For 16 crystals that contain molybdenum, the density and minimum direct gap were calculated with rev-vdW-DF2, using Quantum ESPRESSO. The results are gathered in the table below. The mean atomic mass follows from the formula alone, so it is not among the calculated results.

```
crystal,structure,density (g/cm³),mean atomic mass (u),minimum direct gap (eV)
MoSe2,R3m,6.832,85,1.490
Mo2TeS3,P3m1,5.871,69,0.885
Mo4Te7S,Pm,7.348,109,0.752
WMo3Te2S6,Imm2,6.325,77,0.674
MoSeS,P6_3mc,5.988,69,1.551
MoS3,Pnma,3.321,48,0.930
MoTeS,P6_3mc,6.662,85,1.333
WMoSe2S2,P3m1,7.201,84,1.405
WMo3Se8,Pmm2,7.416,92,1.111
MoO3,Pnma,4.652,36,2.639
WMoSe4,Pmma,8.004,99,1.126
MoTeSe,P6_3mc,7.303,101,1.233
WMo3S8,P-6m2,5.604,61,1.532
WMoO6,Amm2,6.129,47,0.940
WMo2Te4Se2,P3m1,7.828,116,0.567
W3MoTe2Se6,Pmm2,8.684,115,0.829
```

If we compare the density with the mean atomic mass, we see a general tendency for a higher density to come with a higher mean atomic mass. We should not read too much into this tendency. For WMo3Se8 the density is 7.416 g/cm³ and for MoTeSe it is 7.303 g/cm³, so WMo3Se8 has the higher density. Its mean atomic mass, however, is lower, at 92 u against 101 u.